What follows are the calculated surface energy, ionisation energy, mean nearest-neighbour distance and band gap of 8 films that contain sulfur. The method was r2SCAN, and the program was VASP 6.6.1.

```
crystal,crystal structure,film,surface energy (J/m²),ionisation energy (eV),mean nearest-neighbour distance (Å),band gap (eV)
La2SO2(11-20),P-3m1,8.0 Å,0.99,4.36,2.4231,2.9
SnS2(110),I-42d,9.7 Å,0.60,6.78,2.3520,2.0
AlGaS3(010),Cc,12.8 Å,0.56,6.70,2.2255,2.6
BaS(11-20),NiAs type,4.4 Å,0.54,4.85,2.9857,2.9
ZrHfS4(100),I-4m2,7.6 Å,0.45,5.96,2.4424,1.1
Ag3PS4(100),Pmn2_1,3.8 Å,0.43,5.44,2.1711,2.0
PbS(11-20),P6_3mc,4.1 Å,0.24,5.03,2.6775,2.1
K2S(111),antifluorite,12.9 Å,0.20,3.33,3.2016,2.6
```

The ionisation energy spans a range from 3.33 eV for K2S(111) to 6.78 eV for SnS2(110). As a rule, the mean nearest-neighbour distance is smaller where the ionisation energy is higher. The tendency does not hold for SnS2(110) and Ag3PS4(100). Of the two, SnS2(110) has the higher ionisation energy, at 6.78 eV compared with 5.44 eV. But its mean nearest-neighbour distance of 2.3520 Å is larger than the 2.1711 Å of Ag3PS4(100).